Here are the minimum direct gap and effective electron mass I calculated for 6 crystals that contain lead, using RPBE as implemented in Quantum ESPRESSO 7.5. The crystal structures themselves had been relaxed beforehand with PBEsol. I included the mean atomic mass, though it comes from the formula alone and not from the calculations.

| crystal | mean atomic mass (u) | minimum direct gap (eV) | electron mass (mₑ) |
|---|---|---|---|
| Si2PbN4 (P2_1/m) | 45.63 | 1.1 | 0.419 |
| Sr2TiPbO6 (I4/m) | 52.63 | 1.9 | 0.401 |
| Si3PbC4 (Pmm2) | 42.44 | 1.2 | 0.311 |
| PbZrO3 (cubic perovskite) | 69.28 | 2.6 | 0.285 |
| HfPbO3 (cubic perovskite) | 86.74 | 2.6 | 0.281 |
| SnPbO3 (cubic perovskite) | 74.78 | 2.7 | 0.254 |

No crystal in the table has a minimum direct gap above that of SnPbO3, which is 2.7 eV, or below that of Si2PbN4, which is 1.1 eV. The effective electron mass and the minimum direct gap broadly run against each other here, so that a larger effective electron mass usually comes with a smaller minimum direct gap. An example that does not follow the pattern is Sr2TiPbO6, whose effective electron mass of 0.401 mₑ exceeds the 0.311 mₑ of Si3PbC4, while the minimum direct gap of Sr2TiPbO6 (1.9 eV) is larger than that of Si3PbC4 (1.2 eV).